**Calculated values of effective electron mass and mean nearest-neighbour distance across crystals that contain antimony**

For 9 crystals that contain antimony, we calculated the effective electron mass and mean nearest-neighbour distance with WC, using GPAW, and the results are collected in the table below.

```
crystal	electron mass (mₑ)	mean nearest-neighbour distance (Å)
TaFeSb (half-Heusler)	0.34	2.5537
LiSbS2 (P3m1)	0.85	2.5122
GaAlSb2 (P-4m2)	0.11	2.6531
Al3Sb2As (I-4m2)	0.13	2.5768
K3Sb (Fm-3m)	0.12	3.6323
Al2SbAs (P-4m2)	0.13	2.5321
BSbO4 (I-4)	0.59	1.5418
Al2Ga2SbAs2P (Aem2)	0.14	2.4485
GaAlSb2 (R3m)	0.03	2.6517
```

In general, the mean nearest-neighbour distance is smaller where the effective electron mass is larger, although the trend is not strict. The trend does not hold for K3Sb and GaAlSb2 (R3m). Although the effective electron mass of K3Sb, 0.12 mₑ, is larger than that of GaAlSb2 (R3m), 0.03 mₑ, its mean nearest-neighbour distance is larger, at 3.6323 Å against 2.6517 Å. Of all the entries, LiSbS2 reaches the largest effective electron mass, 0.85 mₑ, whereas GaAlSb2 (R3m) shows the smallest, 0.03 mₑ. Of the entries, 5 crystals contain aluminium, and their mean effective electron mass is 0.11 mₑ, whereas the remaining crystals average 0.47 mₑ.